**Computed density, volume per atom and density of states near the Fermi level of crystals that contain silicon**

What you see in the table are the density, volume per atom and density of states near the Fermi level of 6 crystals that contain silicon, calculated with PBEsol using GPAW 26.7.0. The mean atomic mass is just the formula's atomic masses averaged, so it is not an output of the calculations.

| crystal | density (g/cm³) | volume per atom (Å³) | DOS within 0.2 eV of the Fermi level (states/eV per atom) | mean atomic mass (u) |
|---|---|---|---|---|
| ZrTiSi2 (Pmc2_1) | 5.061 | 16.02 | 0.3 | 48.82 |
| SrCo2Si2 (I4/mmm) | 5.434 | 15.99 | 0.5 | 52.33 |
| ZrWSi2 (Pmmm) | 8.736 | 15.74 | 0.6 | 82.81 |
| W2Si (I4/mcm) | 15.284 | 14.33 | 0.6 | 131.92 |
| MoSi (P2_13) | 7.268 | 14.17 | 0.7 | 62.02 |
| TiCr3Si4 (R3) | 5.243 | 12.52 | 0.7 | 39.52 |

The volume per atom and the density of states near the Fermi level mostly pull in opposite directions here. Where the volume per atom is larger, the density of states near the Fermi level is usually lower. Take ZrTiSi2 and SrCo2Si2, with volume per atom values of 16.02 Å³ and 15.99 Å³. Those are nearly the same, but the density of states near the Fermi level comes out as 0.3 states/eV per atom for ZrTiSi2 and 0.5 states/eV per atom for SrCo2Si2.